These 6 crystals of space group P6/mmm are listed with their density and volume per atom, which we calculated with PBEsol+D3 in GPAW. Unlike the other columns, the mean atomic mass is fixed by the formula rather than calculated.

| crystal | density (g/cm³) | mean atomic mass (u) | volume per atom (Å³) |
|---|---|---|---|
| TiB2 | 4.7 | 23 | 8.2 |
| Ti | 5.0 | 48 | 15.8 |
| CrB2 | 5.6 | 25 | 7.3 |
| ZrB2 | 6.3 | 38 | 9.9 |
| HfB2 | 11.5 | 67 | 9.7 |
| Hf | 14.2 | 178 | 20.9 |

Looking at volume per atom, the range runs from 7.3 Å³ for CrB2 up to 20.9 Å³ for Hf. Sort by mean atomic mass and the volume per atom mostly climbs along, though a few crystals step out of line.

Take CrB2 and TiB2: the mean atomic mass is higher for CrB2 (25 u against 23 u), but the volume per atom is smaller (7.3 Å³ against 8.2 Å³). Here only one element changes, down a group, but the volume per atom neither rises nor falls all the way: TiB2 8.2 Å³, ZrB2 9.9 Å³, HfB2 9.7 Å³.